Computed density of states near the Fermi level, volume per atom and shear modulus across crystals that contain tungsten

Listed below are the density of states near the Fermi level, volume per atom and shear modulus of 6 crystals that contain tungsten. The numbers come from calculations with LDA as the method and the unnamed code as the code.

```
crystal,structure,DOS within 0.2 eV of the Fermi level (states/eV per atom),volume per atom (Å³),shear modulus (GPa)
WMo,Cmme,0.56,15.2,144.2
WMo2C3,P-6m2,0.19,10.0,277.0
Ta2WN3,R32,0.34,10.2,229.3
WN,wurtzite,0.65,11.4,78.8
WN,NiAs type,0.38,9.8,268.5
WSiGe,Cmmm,0.17,13.9,179.7
```

No crystal here exceeds WMo2C3 in shear modulus, which reaches 277.0 GPa, and none falls below WN (wurtzite), which comes to 78.8 GPa. As a rule, where the shear modulus is higher, the volume per atom is smaller. The shear modulus of WMo is higher than that of WN (wurtzite), 144.2 GPa compared with 78.8 GPa, and still its volume per atom is larger: 15.2 Å³ for WMo, 11.4 Å³ for WN (wurtzite).